Calculated band gap and mean nearest-neighbour distance of crystals that contain aluminium

Calculations with revTPSS in VASP gave the band gap and mean nearest-neighbour distance of 11 crystals that contain aluminium, which are listed here. The mean atomic mass in the table is taken from the chemical formula, not from the calculations.

```
crystal	structure	mean atomic mass (u)	band gap (eV)	mean nearest-neighbour distance (Å)
AlIn2BO6	R32	36.3	2.2	1.6706
AlB3Sb4	P-43m	68.3	0.0	2.3604
TaAlPb2O6	P4/mmm	71.8	1.4	2.0908
Ti3Al	Cu3Au type	42.6	0.0	2.8330
ScAlGa2O6	R3	30.7	3.7	1.9341
Sr2NbAlO6	Fm-3m	39.1	2.9	2.0941
YAlGaN3	Imm2	37.9	1.4	2.0913
CaAl2Ge2	P-3m1	47.9	0.0	2.6400
HfTiTaAl9	Fmm2	54.2	0.0	2.7007
AlSb	wurtzite	74.4	1.1	2.6734
AlGaNi12Si2	I4/mmm	53.6	0.0	2.4324
```

Of the crystals listed, Ti3Al has the largest mean nearest-neighbour distance (2.8330 Å) and AlIn2BO6 the smallest mean nearest-neighbour distance (1.6706 Å). The band gap is mostly smaller where the mean nearest-neighbour distance is larger, though not in every case. The tendency does not hold for AlSb and AlB3Sb4. Although AlSb has the larger mean nearest-neighbour distance, 2.6734 Å compared with 2.3604 Å, its band gap of 1.1 eV is larger than the 0.0 eV of AlB3Sb4. Although TaAlPb2O6 and Sr2NbAlO6 differ little in mean nearest-neighbour distance, with 2.0908 Å and 2.0941 Å, the band gap is 1.4 eV for TaAlPb2O6 and 2.9 eV for Sr2NbAlO6.